GPAW was used to calculate the band gaps of 11 crystals of two elements with PBE, and the results were entered in the table. Structural relaxation had been carried out earlier with a different method, r2SCAN. The mean atomic mass was not a calculated result. It followed directly from the chemical formula.

\begin{tabular}{lrr}
\hline
crystal & mean atomic mass (u) & band gap (eV) \\
\hline
CO2 (P6\_222) & 14.7 & 6.4 \\
YB6 (Pm-3m) & 22.0 & 0.0 \\
ZrO2 (I4\_1/amd) & 41.1 & 3.7 \\
SnO2 (P6\_3/mmc) & 50.2 & 1.5 \\
Sn3N4 (I-43d) & 58.9 & 0.3 \\
SiGe5 (I-4m2) & 65.2 & 0.4 \\
P2Se5 (Fdd2) & 65.3 & 0.6 \\
LaGe2 (P6/mmm) & 94.7 & 0.0 \\
BaSr (P4/mmm) & 112.5 & 0.0 \\
CuPt (R-3m) & 129.3 & 0.0 \\
Hf2Ga (I4/mcm) & 142.2 & 0.0 \\
\hline
\end{tabular}

A higher mean atomic mass mostly went together with a smaller band gap. An exception was P2Se5: its mean atomic mass of 65.3 u was higher than the 22.0 u of YB6, yet its band gap, 0.6 eV, was larger than that of YB6, 0.0 eV.